### Calculated maximum atomic spin moment and maximum gap near the Fermi level of point defects in crystals that contain oxygen

Here 6 point defects in crystals that contain oxygen are set out with their maximum atomic spin moment and maximum gap near the Fermi level. None of these figures is measured: each was computed with PBE+D3 in SIESTA 5.4.2.

```
crystal   crystal structure                                      defect  max. spin moment of an atom (μB)  max. gap near the Fermi level (eV)
GeO2                 P3_221                                    11.1% Al                               0.3                               2.829
SrCu2O2            I4_1/amd                                     12.5% N                               0.3                               1.525
MgZn2O3              P6_3mc  Zn vacancy (site 1 of 2), cell of 35 atoms                               0.4                               1.440
MgZn5O6                P3m1                                     5.56% N                               0.7                               1.097
Mg2Zn3O5                R3m                                     6.67% N                               0.4                               1.014
GeSn3O8                Immm  Sn vacancy (site 2 of 2), cell of 23 atoms                               0.6                               0.301
```

Crystals with a larger maximum atomic spin moment tend, on the whole, to have a smaller maximum gap near the Fermi level. Compare MgZn5O6 with 5.56% N with Mg2Zn3O5 with 6.67% N: MgZn5O6 with 5.56% N has the larger maximum atomic spin moment, 0.7 μB as against 0.4 μB, and yet its maximum gap near the Fermi level (1.097 eV) is larger than that of Mg2Zn3O5 with 6.67% N (1.014 eV).